### Refractive index at 193 nm and reflectance at 589 nm of crystals of three elements

The table lists the refractive index at 193 nm and reflectance at 589 nm of 11 crystals of three elements. All values were calculated with r2SCAN (shifted to the DSH gap) in VASP 6.6.1.

| crystal | refractive index at 193 nm | reflectance at 589 nm (%) |
|---|---|---|
| Al2TeS2 (I4_1md) | 3.10 | 16.06 |
| Ga2TeS2 (I4_1md) | 2.58 | 18.33 |
| YAlO3 (cubic perovskite) | 2.29 | 9.96 |
| CaHF (P4_222) | 1.97 | 5.03 |
| CaHF (P-43m) | 1.96 | 4.99 |
| CaHF (P4/nmm) | 1.92 | 5.07 |
| VTlF8 (Amm2) | 1.90 | 5.44 |
| NbTlF8 (Amm2) | 1.71 | 4.65 |
| CaHF (half-Heusler) | 1.69 | 4.46 |
| TaTlF8 (Amm2) | 1.68 | 4.38 |
| TlSbF8 (Amm2) | 1.64 | 3.53 |

Ga2TeS2 has the highest reflectance at 589 nm here, 18.33 %. TlSbF8 has the lowest, 3.53 %. The refractive index at 193 nm and the reflectance at 589 nm tend to go together. A higher refractive index at 193 nm mostly comes with a higher reflectance at 589 nm. Compare CaHF (P4_222) with VTlF8. The refractive index at 193 nm of CaHF (P4_222) is higher, 1.97 against 1.90. But the reflectance at 589 nm of CaHF (P4_222) is lower, 5.03 % against 5.44 %.